For 7 crystals that contain selenium, the effective hole mass and effective electron mass were calculated at the rev-vdW-DF2 level using CP2K. The results are collected in the following table. The crystal structures were relaxed beforehand with PBE. The mean atomic mass is not a result of the calculations. It follows directly from the chemical formula.

```
crystal	structure	mean atomic mass (u)	hole mass (mₑ)	electron mass (mₑ)
Pb4Te2SeS	Pmm2	149.38	0.11	0.139
Zn4Te3Se	P-43m	90.41	0.16	0.067
Zn4TeSe3	P-43m	78.25	0.17	0.071
GePb3Te2SeS	Pmm2	132.56	0.21	0.142
AgAuSe	Cmme	127.94	0.62	0.517
NaAuSe	Cmme	99.64	1.00	0.529
KSbSe2	P2/c	79.70	1.35	0.375
```

A larger effective hole mass mostly goes with a larger effective electron mass in this table. Compare Zn4Te3Se and Pb4Te2SeS: the effective hole mass is 0.16 mₑ for Zn4Te3Se and 0.11 mₑ for Pb4Te2SeS, so Zn4Te3Se has the larger effective hole mass. Its effective electron mass, however, is smaller: 0.067 mₑ against 0.139 mₑ. Reading down the effective electron mass column, the largest value is that of NaAuSe, 0.529 mₑ, and the smallest value is that of Zn4Te3Se, 0.067 mₑ.